## Computed lattice parameter c, effective hole mass and longitudinal speed of sound for crystals of space group P31m

Using the unnamed code at the r2SCAN level, we obtained the lattice parameter c, effective hole mass and longitudinal speed of sound of 14 crystals of space group P31m, as listed below.

```
crystal        c (Å)  hole mass (mₑ)  longitudinal speed of sound (km/s)
AlGa2In3As6     6.86           0.110                                4.61
Si6GeSn5        6.90           0.130                                5.31
Si6Ge5Sn        6.54           0.173                                6.24
In5BN6          5.43           0.178                                6.12
Si9GeSn2        6.58           0.198                                6.73
Al3In3SbAs3P2   6.86           0.220                                5.01
GaIn5P6         6.76           0.220                                5.08
AlIn5N6         5.60           0.241                                6.06
AlGa2In3P6      6.62           0.283                                5.60
Ga6P5N          6.14           0.293                                6.43
ScIn5N6         5.67           0.424                                5.81
Al2GaIn3N6      5.47           0.427                                6.81
MgCd5SeS5       6.78           0.473                                4.25
Al2Ga3InN6      5.19           0.529                                7.80
```

A higher longitudinal speed of sound mostly goes together with a smaller lattice parameter c. Exceptions do occur. Si9GeSn2 has a higher longitudinal speed of sound than AlIn5N6 (6.73 km/s against 6.06 km/s), yet its lattice parameter c is larger (6.58 Å against 5.60 Å). Of all entries, Al2Ga3InN6 has the highest longitudinal speed of sound (7.80 km/s) and MgCd5SeS5 the lowest (4.25 km/s).